# Crystals of space group P6_3/mmc: volume per atom and density

The table lists the volume per atom and density of 11 crystals of space group P6_3/mmc, calculated with HSE06 in VASP 6.6.1.

| crystal | volume per atom (Å³) | density (g/cm³) |
|---|---|---|
| NaTaO2 | 10.83 | 9.04 |
| Cu | 11.99 | 8.80 |
| ScAgO2 | 13.93 | 5.51 |
| InAgO2 | 14.86 | 7.12 |
| YAgO2 | 16.49 | 5.76 |
| SiO2 | 16.86 | 1.97 |
| LiLaO2 | 17.70 | 4.17 |
| LaCuO2 | 18.08 | 5.38 |
| AlCuS2 | 18.60 | 3.45 |
| AlCuSe2 | 21.96 | 4.70 |
| NaBeBi | 24.70 | 5.40 |

In general, where the volume per atom is larger, the density is lower. NaBeBi and SiO2 go the other way. NaBeBi has the larger volume per atom, 24.70 Å³ against 16.86 Å³, and still its density is higher, 5.40 g/cm³ against 1.97 g/cm³. Although NaBeBi has more volume per atom than SiO2, it has the higher density. The mean atomic mass explains this fully: 80 u for NaBeBi against 20 u for SiO2. Density equals mean atomic mass over volume per atom, so the heavier atoms outweigh the extra room.